Density and lattice parameter a of crystals of space group R32 that contain selenium

Below are the density and lattice parameter a of 8 crystals of space group R32 that contain selenium. The calculations used PBE as implemented in VASP. The column for mean atomic mass comes from the formula, not from the calculations.

<table>
<tr><th>crystal</th><th>density (g/cm³)</th><th>mean atomic mass (u)</th><th>a (Å)</th></tr>
<tr><td>Sc4Se3O3</td><td>4.41</td><td>46</td><td>5.9745</td></tr>
<tr><td>Ni3Se2</td><td>7.24</td><td>67</td><td>6.0436</td></tr>
<tr><td>Fe6TeSe5</td><td>6.72</td><td>71</td><td>6.3867</td></tr>
<tr><td>Sc2PbB2Se7</td><td>3.48</td><td>73</td><td>6.5903</td></tr>
<tr><td>Mn6TeSe5</td><td>5.92</td><td>71</td><td>6.6591</td></tr>
<tr><td>Zn6TeSe5</td><td>6.17</td><td>76</td><td>6.7316</td></tr>
<tr><td>AlInSe3</td><td>5.28</td><td>76</td><td>6.7563</td></tr>
<tr><td>Pt6TeSe5</td><td>11.76</td><td>141</td><td>7.0484</td></tr>
</table>

There is a tendency for the mean atomic mass to be higher when the lattice parameter a is larger. Mn6TeSe5 and Sc2PbB2Se7 run counter to this tendency. The lattice parameter a of Mn6TeSe5 (6.6591 Å) exceeds that of Sc2PbB2Se7 (6.5903 Å), whereas the mean atomic mass of Mn6TeSe5 (71 u) is lower than that of Sc2PbB2Se7 (73 u). Of all entries, Pt6TeSe5 has the largest lattice parameter a (7.0484 Å) and Sc4Se3O3 the smallest lattice parameter a (5.9745 Å).